The table below lists the minimum optical phonon frequency and volume per atom of 8 crystals of space group I4/mmm that contain selenium, all calculated with PBEsol in VASP.

| crystal | min. optical phonon at Γ (cm⁻¹) | volume per atom (Å³) |
|---|---|---|
| In2Se | 66.7 | 30.5 |
| Pb3SeO2 | -181.0 | 21.6 |
| K6SeS2 | 56.1 | 34.3 |
| Sb2SeO2 | -50.4 | 16.5 |
| Bi2SeO2 | 55.5 | 18.2 |
| AlCu2Se2 | -75.2 | 17.2 |
| As2SeO2 | -185.1 | 13.9 |
| P2SeO2 | -396.3 | 12.2 |

- K6SeS2 has the largest volume per atom in the table at 34.3 Å³, and P2SeO2 the smallest at 12.2 Å³.
- On the whole, minimum optical phonon frequency goes up with volume per atom: where the volume per atom is larger, the minimum optical phonon frequency tends to be higher too.
- This does not hold for Pb3SeO2 and Sb2SeO2, though: the volume per atom of Pb3SeO2 is larger (21.6 Å³ compared with 16.5 Å³), yet its minimum optical phonon frequency is lower than that of Sb2SeO2 (-181.0 cm⁻¹ compared with -50.4 cm⁻¹).
- The series P2SeO2 12.2 Å³, As2SeO2 13.9 Å³, Sb2SeO2 16.5 Å³, Bi2SeO2 18.2 Å³ swaps one element for the next one down the group, and the volume per atom climbs every time.

Reading the table: any negative frequency is really an imaginary frequency, and it tells us the structure isn't stable in this arrangement.